Crystals that contain tin: calculated shear modulus and Debye temperature

Calculated with PET-OMAD-S in UPET, the shear modulus and Debye temperature of 11 crystals that contain tin are collected in the table below.

| crystal | shear modulus (GPa) | elastic Debye temperature (K) |
|---|---|---|
| SnO2 (Pa-3) | 101.22 | 546 |
| ZnBeGeSnP4 (I-4) | 45.71 | 408 |
| Si4Ge4SnC (Imm2) | 45.33 | 390 |
| Si4GeSn (I-4m2) | 37.25 | 371 |
| TiSnN2 (Ima2) | 40.74 | 370 |
| Si4Ge5Sn2C (Cm) | 41.00 | 352 |
| Sn3N4 (I-43d) | 42.07 | 342 |
| Ti4PdPt3SiSn3 (R3m) | 57.54 | 311 |
| Sn2TeS (R-3m) | 24.28 | 221 |
| SnPb2SeS2 (P-3m1) | 25.02 | 209 |
| MgAu2SnSe4 (C2/m) | 15.03 | 165 |

The highest shear modulus in the table belongs to SnO2 (101.22 GPa), the lowest to MgAu2SnSe4 (15.03 GPa). By and large, shear modulus increases along with Debye temperature across these crystals. One exception: Si4GeSn has the higher Debye temperature (371 K against 311 K for Ti4PdPt3SiSn3), yet its shear modulus (37.25 GPa) is lower than that of Ti4PdPt3SiSn3 (57.54 GPa).